This table covers 8 crystals that contain aluminium. Their volume per atom and minimum direct gap were obtained from calculations with OFR2 in VASP.

```
crystal	volume per atom (Å³)	minimum direct gap (eV)
AlB2N3 (P-4m2)	7.349	3.43
AlAgO2 (P6_3/mmc)	10.961	2.69
AlAgS2 (I-42d)	20.818	2.07
AlAgS2 (P3m1)	18.017	2.07
AlAgSe2 (P6_3/mmc)	22.781	1.26
AlCd2AgSe4 (I-42m)	26.130	0.98
Al3GaSb4 (R3m)	28.874	0.80
AlGaAu2S4 (I-4)	20.718	0.50
```

As the minimum direct gap increases, the volume per atom tends to decrease. Take AlAgSe2 and AlGaAu2S4. The minimum direct gap of AlAgSe2 is larger, 1.26 eV against 0.50 eV, but its volume per atom, 22.781 Å³, is larger than that of AlGaAu2S4, 20.718 Å³.